# Films with (10-10) faces: electron affinity, ionisation energy and band gap

The following 8 films with (10-10) faces were calculated with RPBE, using SIESTA. For each crystal the table shows the electron affinity, ionisation energy and band gap. Before these calculations, the structures were relaxed with a different method, PBEsol.

```
crystal             crystal structure              film  electron affinity (eV)  ionisation energy (eV)  band gap (eV)
K2GeF6(10-10)                   P-3m1             9.7 Å                     0.8                   6.983           6.23
MgS(10-10)                     P6_3mc             3.5 Å                     2.0                   5.847           3.86
BN(10-10)                    wurtzite             6.6 Å                     1.1                   5.716           4.58
Ge(10-10)                         R-3   3.6 Å, H-capped                     2.8                   5.283           2.50
Ga3As2P(10-10)                 P6_3mc             3.4 Å                     3.0                   5.058           2.01
SiC(10-10)                     P6_3mc  10.7 Å, H-capped                     2.3                   4.943           2.65
AlGa3In2As6(10-10)               P31m            12.3 Å                     3.5                   4.763           1.27
Sr4Se3S(10-10)                   R-3m             6.3 Å                     2.4                   3.822           1.38
```

The ionisation energy and the band gap tend to go together in this table: a higher ionisation energy usually comes with a larger band gap. The trend does not hold for MgS(10-10) and BN(10-10). The ionisation energy is 5.847 eV for MgS(10-10) and 5.716 eV for BN(10-10), while the band gap is 3.86 eV and 4.58 eV respectively, so the band gap of MgS(10-10) is smaller. The ionisation energy is highest for K2GeF6(10-10) (6.983 eV) and lowest for Sr4Se3S(10-10) (3.822 eV).